**Crystals that contain gallium: minimum optical phonon frequency, estimated Vickers hardness, Debye temperature and bulk modulus from calculations**

Let's start with the table. It holds the minimum optical phonon frequency, estimated Vickers hardness, Debye temperature and bulk modulus of 11 crystals that contain gallium, all computed with SevenNet-0 in SevenNet.

| crystal | min. optical phonon at Γ (cm⁻¹) | estimated Vickers hardness (GPa) | elastic Debye temperature (K) | bulk modulus (GPa) |
|---|---|---|---|---|
| AlGaInSb3 (P3m1) | 36.35 | 2.1 | 176.75 | 41.25 |
| AlGaInSb3 (Cm) | 48.83 | 2.1 | 176.85 | 40.81 |
| Al2Ga3InSb6 (P3m1) | 24.08 | 2.3 | 186.04 | 42.31 |
| Al2Ga3Sb4As (Cm) | 51.34 | 2.7 | 212.48 | 46.46 |
| Al2Ga5Sb4P3 (R3m) | 19.15 | 2.6 | 219.19 | 46.73 |
| AlGa3SbAs3 (Pm) | 57.82 | 3.4 | 247.65 | 53.05 |
| Ga6Sb2AsP3 (Pm) | 41.03 | 3.4 | 249.56 | 56.33 |
| Ga5As4P (Imm2) | 61.79 | 4.2 | 280.30 | 62.43 |
| AlGaInP3 (P3m1) | 60.48 | 4.4 | 329.72 | 70.77 |
| GaIn7N8 (Pmm2) | 75.93 | 7.8 | 373.42 | 118.49 |
| AlGa2In3N6 (Cm) | 85.09 | 10.0 | 461.92 | 150.17 |

The minimum optical phonon frequency spans from 19.15 cm⁻¹ for Al2Ga5Sb4P3 up to 85.09 cm⁻¹ for AlGa2In3N6. In general, a higher minimum optical phonon frequency comes with a higher estimated Vickers hardness in this table, with some exceptions. AlGaInSb3 (Cm) and Al2Ga5Sb4P3 go against the trend. AlGaInSb3 (Cm) has the higher minimum optical phonon frequency of the two (48.83 cm⁻¹ versus 19.15 cm⁻¹), but its estimated Vickers hardness of 2.1 GPa is lower than the 2.6 GPa we get for Al2Ga5Sb4P3. Averaged over the 7 crystals that contain antimony, the minimum optical phonon frequency is 39.80 cm⁻¹. Over the remaining crystals it is 70.82 cm⁻¹.